**Mean nearest-neighbour distances for crystals that contain arsenic**

I calculated the mean nearest-neighbour distances for 14 crystals that contain arsenic with PBEsol, using GPAW, and list the results below. The mean atomic mass is not a calculated result but follows directly from the formula.

| crystal | mean nearest-neighbour distance (Å) | mean atomic mass (u) |
|---|---|---|
| TaAs (rock salt) | 2.61 | 127.9 |
| Mg2Pb3As3 (P4mm) | 2.91 | 111.9 |
| SnAs (rock salt) | 2.85 | 96.8 |
| Cd6As3P (R-3m) | 2.67 | 93.0 |
| AlGaIn4Sb2As4 (P3m1) | 2.58 | 91.6 |
| In6SbAs2P3 (P-4m2) | 2.59 | 87.8 |
| Sr3Zn6Sb3As2P (P31m) | 2.66 | 80.1 |
| In2BAs3 (I-4m2) | 2.40 | 77.5 |
| Al2GaInSbAs3 (Cm) | 2.50 | 73.1 |
| NbZn2BAs4 (I-4) | 2.23 | 66.8 |
| Cu5As (R32) | 2.56 | 65.4 |
| Cs2AuAsF6 (Fm-3m) | 2.32 | 65.2 |
| KFe2As2 (I4/mmm) | 2.52 | 60.1 |
| Al5Ga5As2C6 (P3m1) | 2.08 | 39.2 |

I see a general tendency for mean atomic mass and mean nearest-neighbour distance to increase together. In2BAs3 and Cu5As go against this: In2BAs3 has the higher mean atomic mass of the two (77.5 u against 65.4 u), yet its mean nearest-neighbour distance is smaller (2.40 Å against 2.56 Å). There is a further exception in my results. For NbZn2BAs4 I obtain a mean atomic mass of 66.8 u and a mean nearest-neighbour distance of 2.23 Å, whereas for KFe2As2 the values are 60.1 u and 2.52 Å. So NbZn2BAs4 has the higher mean atomic mass, yet its mean nearest-neighbour distance is smaller than that of KFe2As2. The mean nearest-neighbour distance ranges from 2.08 Å for Al5Ga5As2C6 to 2.91 Å for Mg2Pb3As3.